### Volume per atom, density and effective hole mass of crystals that contain bismuth

For 14 crystals that contain bismuth, the table gives the volume per atom, density and effective hole mass as calculated with r2SCAN in VASP. The mean atomic mass comes from the formula alone, not from the calculations.

```
crystal	structure	volume per atom (Å³)	mean atomic mass (u)	density (g/cm³)	hole mass (mₑ)
Cs2NaBiBr6	Fm-3m	37.56	97.7	4.3	1.994
RbBiO2	R-3m	18.63	81.6	7.3	1.840
GaBiTeS2	Imm2	33.25	94.1	4.7	1.365
LiV4BiO12	P-1	11.86	34.0	4.8	1.048
TaVBi2O8	P2/c	15.05	64.8	7.1	0.792
Sc2NbPb4BiO12	Pmm2	14.25	70.6	8.2	0.721
GaBiSO6	P312	11.30	45.2	6.6	0.615
BiCN2F	Cmcm	12.82	53.6	6.9	0.585
AlAu2BiO4	P-3m1	13.97	86.7	10.3	0.461
Cs2AgBiI4Br2	I4/mmm	41.94	125.0	4.9	0.350
Ca8Bi3PO2	Amm2	25.55	72.2	4.7	0.272
ScGe4Bi3Te10	Pm	32.67	124.4	6.3	0.227
Ba2RuBiO6	Fm-3m	15.31	68.1	7.4	0.219
Sr2RuBiO6	Fm-3m	14.74	58.1	6.6	0.200
```

The effective hole mass ranges from 0.200 mₑ for Sr2RuBiO6 to 1.994 mₑ for Cs2NaBiBr6. No clear connection between the effective hole mass and the density can be seen here.